# Band gap and minimum optical phonon frequency for crystals of space group P-3m1

The following band gap and minimum optical phonon frequency of 11 crystals of space group P-3m1 come from calculations I ran in the unnamed code with PBE.

```
crystal,band gap (eV),min. optical phonon at Γ (cm⁻¹)
Lu2Ge2O5,0.717,-188.0
BaSr2MgSn2O8,2.221,-139.4
BaSr2Zr3O9,3.266,-124.3
Sn3Te2S,0.000,-52.6
Cs2PtC2,1.244,25.7
LaSc2BiO6,1.528,31.6
CuAu3Sn4,0.000,38.2
AlInCu2O4,0.605,52.0
Al3Ag2,0.000,59.3
CuAuSn2,0.000,76.1
WMo2,0.000,173.2
```

Where the band gap is larger, the minimum optical phonon frequency tends to be lower. AlInCu2O4 and Sn3Te2S go against this: AlInCu2O4 has the larger band gap of the two (0.605 eV against 0.000 eV), yet its minimum optical phonon frequency is higher (52.0 cm⁻¹ against −52.6 cm⁻¹). I see the same kind of exception when comparing BaSr2Zr3O9 with Lu2Ge2O5. The band gap of BaSr2Zr3O9 is larger, 3.266 eV against 0.717 eV, yet the minimum optical phonon frequency of BaSr2Zr3O9 is higher, −124.3 cm⁻¹ against −188.0 cm⁻¹ for Lu2Ge2O5. The minimum optical phonon frequency is highest for WMo2 and lowest for Lu2Ge2O5.

Band gaps calculated with PBE are usually smaller than measured ones. Negative values in the phonon frequency table stand for imaginary frequencies. Where one appears, I take it to mean that the structure is unstable as given.